Table 1 lists the outward shift of the neighbours, defect formation energy and maximum shift of a host atom of 9 point defects in crystals that contain titanium. I calculated all values with PET-OMat-S in UPET 0.3.1.

```
crystal    crystal structure                                             defect  mean outward shift of neighbours (Å)  defect formation energy (eV)  max. shift of a host atom (Å)
La2TiBiO6                 R3         La vacancy (site 2 of 2), cell of 29 atoms                                  0.34                          3.90                           1.40
Ba2TiO4               I4/mmm                       Ti vacancy, cell of 34 atoms                                  0.26                         13.25                           0.46
HfTiBN                   R3m                        B vacancy, cell of 27 atoms                                  0.08                          0.21                           0.12
TiCu                 WC type                Ti-on-Cu antisite, cell of 36 atoms                                  0.07                         −0.44                           0.13
Ti5Nb2N7                C2/m          N vacancy (site 4 of 4), cell of 41 atoms                                  0.04                          2.16                           0.07
Ti5Si3              P6_3/mcm  Si-on-Ti antisite (8-fold site), cell of 32 atoms                                 −0.01                          0.36                           0.07
TiRh3             Cu3Au type                       Rh vacancy, cell of 31 atoms                                 −0.01                          1.49                           0.02
Hf3TiSe8                   –         Se-on-Hf antisite, sheet, cell of 36 atoms                                 −0.03                          4.87                           0.06
ZrTiN                 Pmn2_1                Ti-on-Zr antisite, cell of 24 atoms                                 −0.08                         −0.01                           0.09
```

Of the crystals in the table, the La vacancy in La2TiBiO6 has the largest outward shift of the neighbours, 0.34 Å, and the Ti-on-Zr antisite in ZrTiN has the smallest, −0.08 Å. As a rule, though not without exception, a crystal with a larger maximum shift of a host atom also has a larger outward shift of the neighbours here. This does not hold for the Ti-on-Zr antisite in ZrTiN and the Rh vacancy in TiRh3. Although the Ti-on-Zr antisite in ZrTiN has the larger maximum shift of a host atom (0.09 Å against 0.02 Å), its outward shift of the neighbours (−0.08 Å) is smaller than that of the Rh vacancy in TiRh3 (−0.01 Å).

All defects are neutral, and their energies refer to atoms exchanged with the pure elements.